## Volume per atom and density of crystals that contain antimony

The table lists the volume per atom and density of 18 crystals that contain antimony, calculated with PBE in VASP. The mean atomic mass does not come from the calculations. It follows from the formula. Compared with measurement, PBE usually overestimates volumes slightly. The densities are then slightly too low.

| crystal | structure | volume per atom (Å³) | density (g/cm³) | mean atomic mass (u) |
|---|---|---|---|---|
| Li7Sb | C2/m | 17.7 | 2.0 | 21.29 |
| Al4B3Sb | F-43m | 22.9 | 2.4 | 32.76 |
| Rb4SbP3 | I4/mmm | 44.4 | 2.6 | 69.57 |
| Sc2BeSb2 | I4/mmm | 24.9 | 4.6 | 68.49 |
| AlGeSbH2 | Pmm2 | 16.1 | 4.6 | 44.68 |
| NaSb2 | R-3m | 31.8 | 4.6 | 88.84 |
| Ga4Sb3As | P3m1 | 28.5 | 5.2 | 89.89 |
| ZrSb4S3 | C2/m | 26.3 | 5.3 | 84.31 |
| In4SbAs3 | I-42m | 31.3 | 5.4 | 100.73 |
| In3Sb2As | P6_3mc | 34.2 | 5.4 | 110.48 |
| In3Sb2 | Pn-3m | 36.0 | 5.4 | 117.60 |
| Li4PtSb | P4/mmm | 16.4 | 5.8 | 57.43 |
| MnSb2 | Pn-3m | 27.9 | 5.9 | 99.49 |
| SbO2 | C2/c | 13.4 | 6.3 | 51.25 |
| Ga2Sb | P6/mmm | 22.6 | 6.4 | 87.07 |
| Sn2Sb3Te2 | R-3m | 31.0 | 6.6 | 122.56 |
| GaSb3 | Pmmm | 27.3 | 6.6 | 108.75 |
| GaBi2Sb3S | P3m1 | 30.5 | 6.9 | 126.43 |

Of all entries, GaBi2Sb3S reaches the highest density (6.9 g/cm³), while Li7Sb stays at the lowest (2.0 g/cm³). In most pairs of crystals, the one with the higher density also has the higher mean atomic mass. SbO2 breaks the pattern relative to Ga4Sb3As. Its density is higher (6.3 g/cm³ against 5.2 g/cm³), and still its mean atomic mass is lower (51.25 u against 89.89 u). Although the atoms of Ga4Sb3As are heavier, Ga4Sb3As is the less dense crystal because they take up more room: 28.5 Å³ per atom against 13.4 Å³ for SbO2. Density is mean atomic mass divided by volume per atom, so the larger volume outweighs the extra mass. Li4PtSb and MnSb2 match closely in density, 5.8 g/cm³ against 5.9 g/cm³, but not in mean atomic mass, 57.43 u against 99.49 u. The mean density is 6.3 g/cm³ for the 4 crystals that contain gallium and 4.8 g/cm³ for all others.